**Calculated volume per atom, density and band gap for crystals that contain lithium**

For 10 crystals that contain lithium, volume per atom, density and band gap were calculated with TM in VASP 6.6.1. The table sums up what came out. The mean atomic mass column is worked out from the formula and is not an output of the calculations.

| crystal | structure | volume per atom (Å³) | density (g/cm³) | mean atomic mass (u) | band gap (eV) |
|---|---|---|---|---|---|
| LiNbO3 | R3c | 10.54 | 4.7 | 30 | 3.7 |
| KLiNb2O6 | R3 | 12.40 | 4.4 | 33 | 3.1 |
| LiInO2 | R-3m | 10.86 | 5.9 | 38 | 2.4 |
| Li3As | Fm-3m | 13.75 | 2.9 | 24 | 1.3 |
| LiInSe2 | R-3m | 20.96 | 5.5 | 70 | 1.1 |
| LiGaC | half-Heusler | 9.99 | 4.9 | 30 | 0.9 |
| Li3Sb | I4/mmm | 16.79 | 3.5 | 36 | 0.7 |
| Li2SnTe3 | Imm2 | 31.42 | 4.5 | 86 | 0.6 |
| LiTlC | half-Heusler | 14.03 | 8.8 | 74 | 0.0 |
| LiO | zinc blende | 10.35 | 1.8 | 11 | 0.0 |

Look at LiNbO3 and LiO: with volume per atom at 10.54 Å³ and 10.35 Å³ they are close, yet the band gap is 3.7 eV for one and 0.0 eV for the other. We could not find any clear link between volume per atom and band gap in these results.